We ran BEEF-vdW calculations in VASP on 8 crystals that contain gallium, and what you see in the table are the resulting volume per atom, density and Poisson's ratio. The mean atomic mass isn't something we calculated. It follows directly from the formula.

| crystal | structure | volume per atom (Å³) | density (g/cm³) | mean atomic mass (u) | Poisson's ratio |
|---|---|---|---|---|---|
| Zn3GaN4 | P-43m | 12.3 | 5.421 | 40.2 | 0.355 |
| YGaO3 | cubic perovskite | 11.4 | 6.044 | 41.3 | 0.267 |
| GaBAsP | R3m | 17.5 | 4.421 | 46.6 | 0.194 |
| LuGaO3 | cubic perovskite | 11.3 | 8.634 | 58.5 | 0.274 |
| GaFeCo2 | Heusler | 11.8 | 8.580 | 60.9 | 0.296 |
| Y3GaO | Pm-3m | 21.0 | 5.581 | 70.5 | 0.263 |
| AlGaIn2Sb4 | P-4m2 | 33.9 | 4.980 | 101.7 | 0.266 |
| AlGaIr2 | P4/mmm | 14.1 | 14.186 | 120.3 | 0.380 |

Among these crystals, AlGaIr2 has the highest Poisson's ratio, 0.380, while GaBAsP has the lowest, 0.194. A crystal with a higher Poisson's ratio here usually also has a higher density, though it isn't a strict rule. Against the trend, Zn3GaN4 has a higher Poisson's ratio than YGaO3, 0.355 against 0.267, and a density that is lower, 5.421 g/cm³ against 6.044 g/cm³.